The table below gives the net spin moment per atom and work function of 13 films with (001) faces that contain oxygen, calculated with PBEsol in GPAW 26.7.0.

| crystal | crystal structure | film | net moment per atom (μB) | work function (eV) |
|---|---|---|---|---|
| MnCo2O3(001) | – | 12 Å, Mn at the surface | 1.686 | 3.592 |
| MgCo2O3(001) | – | 12 Å, Mg at the surface | 0.989 | 2.970 |
| Ti3O5(001) | – | 10 Å, Ti at the surface | 0.000 | 3.182 |
| MnFeCoO3(001) | – | 13 Å, Mn at the surface | 1.922 | 3.407 |
| MgFe2O3(001) | I4/mmm | 6.4 Å | 1.309 | 3.158 |
| Ni3Cu2O5(001) | – | 10 Å, Cu at the surface | 0.288 | 4.421 |
| Sr3Co2O5(001) | – | 13 Å, Co at the surface | 0.600 | 5.570 |
| Mg3Ni2O5(001) | – | 10 Å, Ni at the surface | 0.336 | 4.596 |
| MnO(001) | rock salt | 10.8 Å | 2.330 | 3.120 |
| Ti2VO5(001) | – | 10 Å, V at the surface | 0.319 | 4.030 |
| VO2(001) | rutile | 5.6 Å | 0.333 | 4.812 |
| BaSrCuO3(001) | – | 13 Å, Sr at the surface | 0.029 | 2.365 |
| VCr2O6(001) | P4_2/mnm | 8.6 Å | 0.556 | 4.511 |

Of the crystals listed, Sr3Co2O5(001) has the largest work function, at 5.570 eV, and BaSrCuO3(001) the smallest work function, at 2.365 eV. In this table the work function and the net spin moment per atom vary without any obvious connection to one another. Splitting the table, the 3 entries that contain vanadium average 4.451 eV in work function, compared with 3.638 eV for the others. A near match in work function, 3.182 eV for Ti3O5(001) and 3.158 eV for MgFe2O3(001), does not carry over to the net spin moment per atom, which is 0.000 μB and 1.309 μB respectively.